## Mean nearest-neighbour distance, formation energy and density of states near the Fermi level in a set of crystals that contain arsenic

For this report, the mean nearest-neighbour distance, formation energy and density of states near the Fermi level of 7 crystals that contain arsenic were calculated with PBE using VASP 6.6.1, and the results are collected in the following table. The mean atomic mass in the table is not a result of the calculations, since it follows directly from the chemical formula. It should be kept in mind that calculations of this kind do not show whether all of these crystals can actually be made, and some of them exist only on paper.

```
crystal,mean nearest-neighbour distance (Å),formation energy (eV/atom),DOS within 0.2 eV of the Fermi level (states/eV per atom),mean atomic mass (u)
KMoAsCl2 (P-6m2),2.604,-0.8011,0.19,56.17
BaCu2As2 (I4/mmm),2.676,-0.5284,0.47,82.85
MgCuAsCl (I-4m2),2.576,-0.4554,0.44,49.56
InTlAsBr (Fmmm),2.908,-0.3050,0.16,118.51
TaMo3As4 (P-6m2),2.576,-0.2965,0.41,96.06
CoAuAs2 (P-3m1),2.489,-0.0634,0.72,101.44
Re5As4 (I4/m),2.519,0.1200,0.67,136.75
```

Crystals with a higher density of states near the Fermi level tend to have a smaller mean nearest-neighbour distance, although this is a general tendency and not a strict rule. BaCu2As2 does not follow this trend, however: its density of states near the Fermi level is higher than that of TaMo3As4 (0.47 states/eV per atom against 0.41 states/eV per atom), yet its mean nearest-neighbour distance, 2.676 Å, is larger than the 2.576 Å of TaMo3As4. Of all the crystals in the table, InTlAsBr has the largest mean nearest-neighbour distance at 2.908 Å, while CoAuAs2 has the smallest mean nearest-neighbour distance at 2.489 Å.